**Crystals that contain caesium: band gaps**

Listed are 9 crystals that contain caesium together with their band gaps. The values were calculated in ABINIT with G0W0@PBE. Relaxation of the crystal structures had been carried out beforehand with LDA. Unlike the other columns, the mean atomic mass is obtained from the formula alone and not from the calculations.

```
crystal                     band gap (eV)  mean atomic mass (u)
CsPbI3 (cubic perovskite)            1.61                   144
CsPbI2Br (P4/mmm)                    1.78                   135
CsPbBr3 (cubic perovskite)           2.19                   116
CsPbBr2Cl (P4/mmm)                   2.30                   107
CsPbI2Br (Pmmm)                      2.95                   135
Cs2Te (P6_3/mmc)                     3.17                   131
Cs2Te (antifluorite)                 3.28                   131
CsKHI (P4mm)                         5.08                    75
CsCaH3 (cubic perovskite)            5.34                    35
```

For most pairs of crystals in the table, the one with the higher mean atomic mass has the smaller band gap. The tendency does not hold for Cs2Te (antifluorite) and CsPbBr2Cl. With a mean atomic mass of 131 u, Cs2Te (antifluorite) exceeds CsPbBr2Cl (107 u) in this respect, but its band gap of 3.28 eV is larger than that of CsPbBr2Cl, which is 2.30 eV. The 5 crystals that contain lead have a mean band gap of 2.17 eV, against 4.22 eV for the remaining entries. With 5.34 eV, CsCaH3 shows the largest band gap of the set, while CsPbI3, with 1.61 eV, shows the smallest.